**Mean nearest-neighbour distance and refractive index, crystals of two elements**

The table lists mean nearest-neighbour distance and refractive index for 6 crystals of two elements. All values are calculated with PBEsol in Quantum ESPRESSO 7.5.

| crystal | mean nearest-neighbour distance (Å) | long-wavelength refractive index |
|---|---|---|
| SiO2 (C222_1) | 1.6151 | 1.494 |
| GaN (wurtzite) | 1.9453 | 2.428 |
| PbBr2 (rutile) | 2.9979 | 2.280 |
| RbCl (CsCl type) | 3.3622 | 1.660 |
| BaTe (rock salt) | 3.4746 | 2.512 |
| TlI (CsCl type) | 3.5766 | 2.781 |

On the whole, the larger the mean nearest-neighbour distance, the higher the refractive index. Against the trend, RbCl has a larger mean nearest-neighbour distance than GaN, 3.3622 Å against 1.9453 Å, while its refractive index of 1.660 is lower than the 2.428 of GaN. The largest mean nearest-neighbour distance belongs to TlI at 3.5766 Å, the smallest mean nearest-neighbour distance to SiO2 at 1.6151 Å.